**Calculated density, minimum direct gap and volume per atom for crystals that contain gallium**

This page collects 14 crystals that contain gallium together with their density, minimum direct gap and volume per atom, which we calculated with SCAN+rVV10 using VASP.

```
crystal	density (g/cm³)	minimum direct gap (eV)	volume per atom (Å³)
GaAgTe2 (I-42d)	6.0	0.48	29.9
Al5GaSb6 (P-4m2)	4.4	1.12	29.1
Al3GaSb4 (P-43m)	4.6	0.82	29.0
MgGaInSe4 (R3m)	4.9	0.22	25.4
GaSe (P-6m2)	5.0	1.28	24.6
AlGaSe2 (I4/mcm)	4.5	0.32	23.3
GaS (Pnnm)	3.8	2.48	22.1
AlGaInP3 (P3m1)	3.9	1.46	21.8
AgGaS2 (I-42d)	4.7	1.45	21.2
Ga3AsP2 (I-4m2)	4.6	1.65	20.9
AlGaPN (Pmc2_1)	3.9	0.64	15.0
MgGaInO4 (R3m)	5.6	2.81	11.5
GaN (wurtzite)	6.1	2.24	11.4
GaBN2 (P-4m2)	5.4	3.91	8.3
```

The volume per atom ranges from 8.3 Å³ for GaBN2 up to 29.9 Å³ for GaAgTe2. As a rule of thumb for this table, a larger volume per atom goes along with a smaller minimum direct gap, though not in every case.

One exception to this is Al5GaSb6, which has a larger volume per atom than AlGaSe2 (29.1 Å³ against 23.3 Å³), yet its minimum direct gap of 1.12 eV is larger than the 0.32 eV of AlGaSe2. The same happens with GaS and AlGaPN: although the volume per atom of GaS is larger (22.1 Å³ compared with 15.0 Å³), the minimum direct gap of GaS is larger, at 2.48 eV against 0.64 eV for AlGaPN. Taken as a group, the 3 crystals that contain nitrogen have a mean volume per atom of 11.6 Å³, the others one of 23.5 Å³.